## Table of density of states near the Fermi level and Fermi velocity for crystals of two elements

The values of density of states near the Fermi level and Fermi velocity in this table are calculated, not measured. They come from PBE runs in FLEUR for 16 crystals of two elements. The crystal structures had been relaxed with PBEsol before these calculations.

```
crystal     structure  DOS within 0.2 eV of the Fermi level (states/eV per atom)  mean Fermi velocity (×10⁵ m/s)
GeSb        rock salt                                                      0.486                          14.545
ZnAl3      Cu3Au type                                                      0.364                          14.433
InSn             C2/m                                                      0.458                          13.220
GeH          P4_2/mmc                                                      0.284                          11.312
SnSb            I-4m2                                                      0.513                          10.426
Ag3Sb            Pmm2                                                      0.282                           9.518
InAs        rock salt                                                      0.564                           8.305
SnC         rock salt                                                      0.413                           6.602
TaAl3          P4/mmm                                                      0.389                           6.113
ScAu2          I4/mmm                                                      0.354                           5.737
TaGe3          I4/mmm                                                      0.684                           5.554
PtRu2       CdI2 type                                                      1.025                           5.227
ZrPd        CsCl type                                                      1.149                           4.971
Ta2Cu          P4/mmm                                                      0.593                           4.686
LaHg        CsCl type                                                      1.394                           3.478
V2Co     antifluorite                                                      1.748                           2.393
```

The density of states near the Fermi level tends to fall as the Fermi velocity rises. Some crystals do not follow this. GeSb and Ag3Sb do not fit the tendency. The Fermi velocity is 14.545 ×10⁵ m/s for GeSb and 9.518 ×10⁵ m/s for Ag3Sb. The density of states near the Fermi level is 0.486 states/eV per atom for GeSb and 0.282 states/eV per atom for Ag3Sb, so the density of states near the Fermi level of GeSb is higher. Likewise, SnSb has a higher Fermi velocity than ScAu2, at 10.426 ×10⁵ m/s compared with 5.737 ×10⁵ m/s. Its density of states near the Fermi level of 0.513 states/eV per atom is nevertheless higher than the 0.354 states/eV per atom of ScAu2.